The following table summarises the maximum atomic spin moment and maximum shift of a host atom of 12 germanium vacancies in crystals that contain nitrogen, each calculated with PBEsol as implemented in VASP.

```
crystal,crystal structure,defect,max. spin moment of an atom (μB),max. shift of a host atom (Å)
Zr3Ge3N8,R3,"Ge vacancy, cell of 27 atoms",0.3,0.96
HfSi2Ge2SnN8,P1,"Ge vacancy (site 1 of 2), cell of 27 atoms",0.4,0.92
MgGeN2,P3m1,"Ge vacancy, +2% biaxial strain in the (0001) plane, cell of 35 atoms",0.9,0.45
SiGeN2O,Cm,"Ge vacancy, cell of 29 atoms",0.7,0.45
Ge5SnN8,Pm,"Ge vacancy (site 4 of 5), cell of 27 atoms",0.6,0.36
Ge3N4,P31c,"Ge vacancy (site 2 of 2), cell of 27 atoms",0.6,0.30
Ge2N2O,Cmc2_1,"Ge vacancy, cell of 29 atoms",0.6,0.30
SiGe3Sn2N8,C2/m,"Ge vacancy (6-fold site), cell of 27 atoms",0.4,0.25
SiGe5N8,Pm,"Ge vacancy (site 1 of 5), cell of 27 atoms",0.6,0.22
Ge2SiN4,P2_1/m,"Ge vacancy (site 1 of 2), cell of 27 atoms",0.7,0.19
Si3Ge3N8,R3,"Ge vacancy, cell of 27 atoms",0.5,0.12
Si2GeN4,Cc,"Ge vacancy, cell of 27 atoms",0.5,0.10
```

No clear trend links the maximum atomic spin moment to the maximum shift of a host atom in this table. The maximum shift of a host atom is largest for the Ge vacancy in Zr3Ge3N8 (0.96 Å) and smallest for the Ge vacancy in Si2GeN4 (0.10 Å).